## Calculated net spin moment per atom and Fermi velocity of crystals with the Heusler structure

We calculated the net spin moment per atom and Fermi velocity of 9 crystals with the Heusler structure with WC, using GPAW. The results are collected in the table. Structural relaxation was done beforehand, with PBEsol. Unlike the other columns, the mean atomic mass is taken from the formula, not from the calculations.

| crystal | mean atomic mass (u) | net moment per atom (μB) | mean Fermi velocity (×10⁵ m/s) |
|---|---|---|---|
| Ni2CuAg | 72.20 | 0.074 | 1.961 |
| VNi2Sn | 71.76 | 0.157 | 1.993 |
| VFe2Sn | 70.34 | 0.222 | 1.425 |
| VMn2Sn | 69.88 | 0.238 | 2.303 |
| HfCo2Sn | 103.77 | 0.497 | 3.252 |
| VCo2Sn | 71.88 | 0.740 | 1.532 |
| FeOs2Sn | 138.75 | 0.948 | 2.954 |
| FePd2Pt | 115.94 | 0.960 | 3.018 |
| FeRu2Sn | 94.17 | 1.014 | 3.375 |

As a rule, the net spin moment per atom is larger where the Fermi velocity is higher, though the rule is not strict. Compare Ni2CuAg with VFe2Sn. The Fermi velocity of Ni2CuAg is higher (1.961 ×10⁵ m/s against 1.425 ×10⁵ m/s), while its net spin moment per atom is smaller (0.074 μB against 0.222 μB), contrary to the tendency. The mean net spin moment per atom is 0.786 μB for the 4 crystals that contain iron and 0.341 μB for all others. The largest net spin moment per atom in the table belongs to FeRu2Sn, at 1.014 μB. The smallest belongs to Ni2CuAg, at 0.074 μB.